This screening covered 9 crystals that contain lanthanum. Their lattice thermal conductivity at 300 K and density were computed with PET-MAD-S 1.6 in UPET 0.3.1 and are collected in the table.

| crystal | lattice thermal conductivity at 300 K (W/(m K)) | density (g/cm³) |
|---|---|---|
| LaAlO3 (R-3c) | 11 | 6.577 |
| NaLaSe2 (R-3m) | 3 | 4.701 |
| La2O3 (R-3c) | 6 | 6.172 |
| CsLaTe2 (R-3m) | 2 | 5.037 |
| La2O3 (R-3) | 4 | 5.764 |
| LaTaO4 (P2/c) | 6 | 7.739 |
| La2SeO2 (P-3m1) | 8 | 6.259 |
| LaSF (P4/nmm) | 5 | 5.499 |
| LaClO (P4/nmm) | 6 | 5.390 |

The lattice thermal conductivity at 300 K ranges from 2 W/(m K) for CsLaTe2 to 11 W/(m K) for LaAlO3. Sorting the table by density shows the lattice thermal conductivity at 300 K mostly increasing along with it. The trend has exceptions. La2O3 (R-3) has a higher density than LaClO (5.764 g/cm³ against 5.390 g/cm³), yet its lattice thermal conductivity at 300 K, 4 W/(m K), is lower than that of LaClO, 6 W/(m K). Likewise, LaTaO4 has a higher density than La2SeO2 (7.739 g/cm³ and 6.259 g/cm³), and yet the lattice thermal conductivity at 300 K is lower for LaTaO4, with 6 W/(m K) as opposed to 8 W/(m K) for La2SeO2.